Crystals that contain hydrogen: band gap and shortest interatomic distance

We ran r2SCAN calculations in the unnamed code on 13 crystals that contain hydrogen, and what you see in the table are the resulting band gap and shortest interatomic distance. The mean atomic mass is set by the formula alone, and the calculations don't enter into it.

| crystal | structure | band gap (eV) | shortest distance (Å) | mean atomic mass (u) |
|---|---|---|---|---|
| BaMg2FeH8 | P-3m1 | 1.9 | 1.565 | 21 |
| Mg2FeH6 | Fm-3m | 2.5 | 1.545 | 12 |
| Ba2MgH6 | P-3m1 | 3.4 | 1.970 | 34 |
| LiH | rock salt | 3.6 | 2.003 | 4 |
| Mg2OsH6 | Fm-3m | 3.8 | 1.683 | 27 |
| CsHS | I4/m | 3.9 | 1.354 | 55 |
| K2MgH4 | I4/mmm | 4.0 | 2.002 | 15 |
| Cs2PtH6 | Fm-3m | 4.2 | 1.642 | 52 |
| K2PtH6 | Fm-3m | 4.4 | 1.640 | 31 |
| CsOH | Cmc2_1 | 4.5 | 0.971 | 50 |
| LiAlH4 | I4_1/a | 4.6 | 1.634 | 6 |
| CaHBr | P4/nmm | 4.6 | 2.313 | 40 |
| LiBH4 | P6_3mc | 7.3 | 1.212 | 4 |

The band gap spans from 1.9 eV for BaMg2FeH8 up to 7.3 eV for LiBH4. Knowing the shortest interatomic distance of a crystal in this table doesn't really tell you much about its band gap. For the band gap, the 5 crystals that contain magnesium give a mean of 3.1 eV, and all the others a mean of 4.6 eV.